## Table of defect formation energy and gap between filled and empty levels for point defects in crystals that contain silicon

For 16 point defects in crystals that contain silicon, the defect formation energy and gap between filled and empty levels were calculated with r2SCAN using VASP, and the results are collected below.

| crystal | crystal structure | defect | defect formation energy (eV) | gap between filled and empty levels (eV) |
|---|---|---|---|---|
| Si3GeO8 | Cmmm | Si vacancy (site 2 of 2), cell of 23 atoms | 15.05 | 0.000 |
| HfTi3Ni4Si4 | P-43m | Ti vacancy, cell of 23 atoms | 5.25 | 0.000 |
| YScSi2O7 | C2/m | Si interstitial, cell of 45 atoms | 5.01 | 1.710 |
| Si5SnN8 | Pm | Sn interstitial, cell of 29 atoms | 4.97 | 1.845 |
| Si5GeN8 | Pm | N vacancy (site 5 of 8), cell of 27 atoms | 4.94 | 0.000 |
| SnSiO4 | P2_1 | O vacancy (site 2 of 4), cell of 23 atoms | 3.76 | 3.426 |
| Si3Ge3N8 | Imm2 | N vacancy (site 2 of 4), cell of 27 atoms | 3.61 | 0.000 |
| Zr3Si3N8 | R3 | N interstitial, cell of 29 atoms | 2.94 | 0.000 |
| Si3SnO8 | Cmmm | O interstitial, cell of 25 atoms | 2.92 | 4.429 |
| Si2GeN4 | P2_1/m | Ge-on-Si antisite (site 1 of 2), cell of 28 atoms | 2.74 | 4.216 |
| Si2Sn3 | Cm | Sn vacancy (site 3 of 6), cell of 29 atoms | 2.24 | 0.000 |
| Si7Ge4Sn | Cm | Si vacancy (site 6 of 7), cell of 23 atoms | 1.97 | 0.000 |
| Si2Ge2SnC | P3m1 | Sn-on-Ge antisite (next to 4 Si), cell of 24 atoms | 1.04 | 0.000 |
| WMo2Si6 | C222 | W-on-Mo antisite, cell of 36 atoms | 0.60 | 0.025 |
| Si3Ge | P3m1 | Si-on-Ge antisite, cell of 36 atoms | -0.08 | 0.602 |
| SiGe3 | P3m1 | Si-on-Ge antisite (site 3 of 9), cell of 36 atoms | -0.10 | 0.343 |

The Si vacancy in Si3GeO8 has the highest defect formation energy (15.05 eV) and the Si-on-Ge antisite in SiGe3 the lowest defect formation energy (-0.10 eV). Knowing the defect formation energy of a crystal here says little about its gap between filled and empty levels.

The 4 crystals that contain oxygen have a mean defect formation energy of 6.69 eV, the others one of 2.51 eV. The N interstitial in Zr3Si3N8 and the O interstitial in Si3SnO8 nearly match in defect formation energy (2.94 eV, 2.92 eV) but not in gap between filled and empty levels (0.000 eV, 4.429 eV).

The energies listed are for neutral defects. Atoms removed or added are exchanged with the pure elements.